The table below lists the effective electron mass and minimum direct gap of 6 crystals that contain potassium, as calculated with PBE in PySCF 2.15.1. It should be stated that the mean atomic mass follows from the formula alone and is not a calculated quantity.

\begin{tabular}{lrrrr}
\hline
crystal & structure & electron mass (mₑ) & minimum direct gap (eV) & mean atomic mass (u) \\
\hline
KIn2AgTe4 & I-4 & 0.086 & 0.4 & 111 \\
KIn2AgS4 & I-4 & 0.178 & 1.0 & 63 \\
Cs3KAg2Bi2 & Pm & 0.184 & 0.7 & 134 \\
Cs3KAg2Sb2 & Pm & 0.270 & 1.1 & 112 \\
Cs3KAg2As2 & Pm & 0.277 & 0.9 & 100 \\
KBr & rock salt & 0.391 & 4.3 & 60 \\
\hline
\end{tabular}

A larger minimum direct gap is, for the most part, accompanied by a larger effective electron mass. The comparison of KIn2AgS4 with Cs3KAg2Bi2 runs against this tendency. Although the minimum direct gap of KIn2AgS4 is larger, at 1.0 eV compared with 0.7 eV, its effective electron mass of 0.178 mₑ is smaller than the 0.184 mₑ of Cs3KAg2Bi2. Along Cs3KAg2As2 0.9 eV, Cs3KAg2Sb2 1.1 eV, Cs3KAg2Bi2 0.7 eV, where a single element descends its group, the minimum direct gap rises at some steps and falls at others. Among all entries, the minimum direct gap is largest for KBr, with 4.3 eV, and smallest for KIn2AgTe4, with 0.4 eV.

It remains outside the scope of such calculations to show whether all these crystals can be made, and some are known only on paper.